The values in the table were not taken from experiment but calculated with CHGNet 0.3.0+D3(BJ) in the chgnet package: they gave the lattice parameter a and density of 11 crystals with the zinc-blende structure. We obtained the mean atomic mass from the formula of each crystal, not from the calculations.

```
crystal	a (Å)	density (g/cm³)	mean atomic mass (u)
AlP	5.444	2.39	29
BeSe	5.106	4.39	44
GaP	5.442	4.15	50
SiGe	5.538	3.94	50
GaAs	5.636	5.37	72
AlSb	6.130	4.29	74
MgTe	6.407	3.84	76
GdO	3.748	7.77	87
InSb	6.558	5.57	118
CdTe	6.521	5.75	120
HgTe	6.547	7.77	164
```

Reading down the column, we found the largest lattice parameter a for InSb (6.558 Å) and the smallest lattice parameter a for GdO (3.748 Å). As a rule, though not without exceptions, the crystals with the larger lattice parameter a were also those with the higher mean atomic mass. This did not hold for SiGe and GdO. Although the lattice parameter a was larger for SiGe (5.538 Å) than for GdO (3.748 Å), the mean atomic mass of SiGe (50 u) was lower than that of GdO (87 u). Averaged over the 3 crystals that contain tellurium, the lattice parameter a was 6.492 Å. The remaining crystals averaged 5.450 Å.